Crystals that contain tellurium, with effective hole mass, effective electron mass and minimum direct gap

Listed: effective hole mass, effective electron mass and minimum direct gap of 8 crystals that contain tellurium, computed with LDA in GPAW. Prior to these calculations, all structures had been relaxed with r2SCAN+D3(BJ).

```json
[
  {"crystal": "AlIn7Te8", "structure": "Cm", "hole mass (mₑ)": 0.1, "electron mass (mₑ)": 0.06, "minimum direct gap (eV)": 0.3},
  {"crystal": "TeCl", "structure": "C2/m", "hole mass (mₑ)": 1.6, "electron mass (mₑ)": 0.26, "minimum direct gap (eV)": 0.7},
  {"crystal": "GaTe", "structure": "C2/m", "hole mass (mₑ)": 0.3, "electron mass (mₑ)": 0.15, "minimum direct gap (eV)": 0.9},
  {"crystal": "Na4SrTe2F2", "structure": "P4/mmm", "hole mass (mₑ)": 1.0, "electron mass (mₑ)": 0.35, "minimum direct gap (eV)": 0.6},
  {"crystal": "In4TeSeS2", "structure": "Pm", "hole mass (mₑ)": 0.2, "electron mass (mₑ)": 0.09, "minimum direct gap (eV)": 0.4},
  {"crystal": "TeBr2", "structure": "rutile", "hole mass (mₑ)": 0.7, "electron mass (mₑ)": 0.38, "minimum direct gap (eV)": 0.5},
  {"crystal": "Mo4TeSe4S3", "structure": "P3m1", "hole mass (mₑ)": 1.1, "electron mass (mₑ)": 0.58, "minimum direct gap (eV)": 0.7},
  {"crystal": "BiTeBr", "structure": "Pnma", "hole mass (mₑ)": 1.8, "electron mass (mₑ)": 0.25, "minimum direct gap (eV)": 1.1}
]
```

BiTeBr has the largest minimum direct gap in the table, at 1.1 eV. AlIn7Te8 has the smallest, at 0.3 eV. A larger effective hole mass mostly goes with a larger minimum direct gap here. The trend is not followed by Na4SrTe2F2 and GaTe. The effective hole mass of Na4SrTe2F2 is larger (1.0 mₑ, against 0.3 mₑ for GaTe), while the minimum direct gap of Na4SrTe2F2, at 0.6 eV, is smaller than the 0.9 eV of GaTe.